For 13 crystals of four elements, the formation energy and maximum atomic spin moment given below were obtained from PBE+U calculations performed with VASP.

```
crystal                formation energy (eV/atom)  max. spin moment of an atom (μB)
VCr2InO8 (C2/m)                            -1.820                               1.8
NaNiAs3O9 (P-6c2)                          -1.660                               1.8
RbKNiF4 (P4/mmm)                           -2.749                               1.8
RbCoRe2O8 (P-3m1)                          -2.035                               2.1
Li3Co4SbO8 (C2/m)                          -1.747                               2.7
Sr2CrIrO6 (P4/mmm)                         -2.301                               2.8
Cr2Ni5Ag5O12 (C2)                          -1.012                               3.0
CrInAg2F7 (Imma)                           -2.245                               3.7
KMnGeO4 (P2_1)                             -2.023                               3.8
YMnGe2O7 (Cmme)                            -2.562                               3.9
MnSnB2O6 (R-3)                             -2.497                               4.7
Eu4Ga8In8Cu3 (P4/mmm)                      -0.255                               6.7
EuAl2Ga2O7 (C2/c)                          -2.953                               6.7
```

In the present data, the formation energy gives no reliable indication of the maximum atomic spin moment. The highest formation energy in the table is that of Eu4Ga8In8Cu3, at -0.255 eV/atom, whereas EuAl2Ga2O7, at -2.953 eV/atom, has the lowest.

These results do not imply that all of the crystals can be prepared. Calculations of this kind are silent on that question, and some of the structures are hypothetical.